Calculated maximum zone-centre phonon frequency without LO shift and formation energy for crystals of space group P6_3/mmc

For 14 crystals of space group P6_3/mmc, the maximum zone-centre phonon frequency without LO shift and formation energy given here come from LDA calculations run in the unnamed plane-wave code. The mean atomic mass needs no calculation of the crystal and is derived from the formula alone.

```
crystal	max. phonon at Γ, no LO shift (cm⁻¹)	mean atomic mass (u)	formation energy (eV/atom)
Ru3Ge	265	94.0	0.1240
Na2MgZn	211	33.9	0.0974
Na2MgCd	205	45.7	0.0020
MnRuGe	285	76.2	-0.0701
YMg2	332	45.8	-0.0769
BaMg2	233	62.0	-0.1124
SrMg2	250	45.4	-0.1173
Na2MgHg	210	67.7	-0.1557
PbSbS2	316	98.3	-0.1592
MnPtGe	244	107.5	-0.1770
MoN	628	55.0	-0.8015
BaZrS3	380	64.9	-1.9424
ScInO3	655	41.6	-2.7294
ScAlO3	802	24.0	-3.6473
```

ScAlO3 has the highest maximum zone-centre phonon frequency without LO shift in the table (802 cm⁻¹), and Na2MgCd has the lowest maximum zone-centre phonon frequency without LO shift (205 cm⁻¹). Crystals with a higher maximum zone-centre phonon frequency without LO shift mostly have a lower formation energy, though not without exception. Ru3Ge and Na2MgHg go against this tendency: Ru3Ge has the higher maximum zone-centre phonon frequency without LO shift (265 cm⁻¹ against 210 cm⁻¹), yet its formation energy is higher (0.1240 eV/atom against −0.1557 eV/atom). For the 6 crystals that contain magnesium, the mean maximum zone-centre phonon frequency without LO shift comes to 240 cm⁻¹, while the other crystals give 447 cm⁻¹.